The mean nearest-neighbour distance and density in the following table were computed in MACE 0.3.16 with MACE-MPA-0, for 19 crystals that contain oxygen. I added the mean atomic mass for comparison. It comes from the formula, not from the calculations.

```
crystal              mean nearest-neighbour distance (Å)  density (g/cm³)  mean atomic mass (u)
Na6S5O (P3)                                         2.29            1.920                 26.19
CaMgC2O6 (R-3)                                      1.49            2.777                 18.44
Na2SnPCO7 (P2_1/m)                                  1.65            3.098                 26.64
CsScMo2O8 (P-3m1)                                   1.95            3.207                 41.48
CO2 (P3_121)                                        1.40            3.300                 14.67
Rb2KAuO (P4/mmm)                                    2.93            4.314                 84.60
Li2PdO2 (C2/m)                                      2.01            4.702                 30.46
LaTiAl2O6 (P-3m1)                                   1.94            4.792                 33.67
ZrTiO4 (Pc)                                         1.93            4.940                 33.85
SrPd4O8 (R-3m)                                      2.12            5.241                 49.33
Li2VBiO6 (P4/m)                                     2.02            5.243                 36.98
ZrHfS3O (Imma)                                      2.32            5.356                 63.65
LiCu7O4 (C2/m)                                      1.85            5.457                 42.98
SrCaSn2O6 (Imm2)                                    2.15            5.727                 46.11
LaAl2RuO6 (R32)                                     1.97            6.155                 38.99
Sr3Hf2TiO9 (P4/mmm)                                 2.18            6.611                 54.11
Ba4TiSn3O12 (Im-3m)                                 2.23            6.684                 57.27
RhRuO4 (P2_1/c)                                     1.98            6.746                 44.66
BaSn2PbO6 (Fm-3m)                                   2.25            7.875                 67.79
```

On the whole, the mean atomic mass tends to be higher where the density is higher. Compare LaAl2RuO6 and Rb2KAuO: the density is higher for LaAl2RuO6 (6.155 g/cm³, against 4.314 g/cm³), but the mean atomic mass is lower (38.99 u, against 84.60 u). The larger volume per atom of Rb2KAuO accounts for its lower density. It is 32.56 Å³, against 10.52 Å³ for LaAl2RuO6, which more than makes up for the heavier atoms of Rb2KAuO. Of all the crystals here, BaSn2PbO6 has the highest density (7.875 g/cm³), while Na6S5O has the lowest (1.920 g/cm³). The 3 crystals that contain carbon have a mean density of 3.058 g/cm³, the others one of 5.311 g/cm³.

One limitation is that calculations of this kind can't tell whether all these crystals can be made. Some of them have only been described on paper.